**Results for crystals that contain strontium, band gap and density**

The table lists 19 crystals that contain strontium. For each, the band gap and density come from WC calculations run in SIESTA.

| crystal | structure | band gap (eV) | density (g/cm³) |
|---|---|---|---|
| SrAl4 | I4/mmm | 0.000 | 2.970 |
| Sr2CaPbO | P4/mmm | 0.000 | 5.740 |
| Sr3La4 | Cm | 0.000 | 4.850 |
| BaSrTiVO6 | Pmmm | 0.000 | 5.843 |
| Sr2TiVO6 | P4/mmm | 0.000 | 5.329 |
| Sr6CaLa7 | Pm | 0.000 | 4.529 |
| Sr2NbBiO6 | P4/mmm | 0.000 | 6.242 |
| SrCuSb | P6_3/mmc | 0.000 | 5.956 |
| SrSi2 | P4_332 | 0.000 | 3.449 |
| SrPb3 | Cu3Au type | 0.000 | 9.548 |
| SrPd5 | P6/mmm | 0.000 | 9.465 |
| BaSrSi4 | P2/m | 0.000 | 3.896 |
| Sr3BiN | Pm-3m | 0.154 | 5.808 |
| Sr2SO | Pmma | 1.163 | 4.309 |
| Sr2CaTe3 | P-3m1 | 1.736 | 4.824 |
| SrTi2PbO6 | P4mm | 1.848 | 6.692 |
| Sr2TiO4 | I4/mmm | 1.967 | 5.055 |
| BaSrO4 | Cmmm | 2.494 | 5.343 |
| SrCa3O4 | Pm-3m | 3.231 | 3.881 |

The density is highest for SrPb3 (9.548 g/cm³) and lowest for SrAl4 (2.970 g/cm³). The density does not follow the band gap in any clear way in this set. The mean density is 7.327 g/cm³ for the 3 crystals that contain lead and 5.109 g/cm³ for the remainder.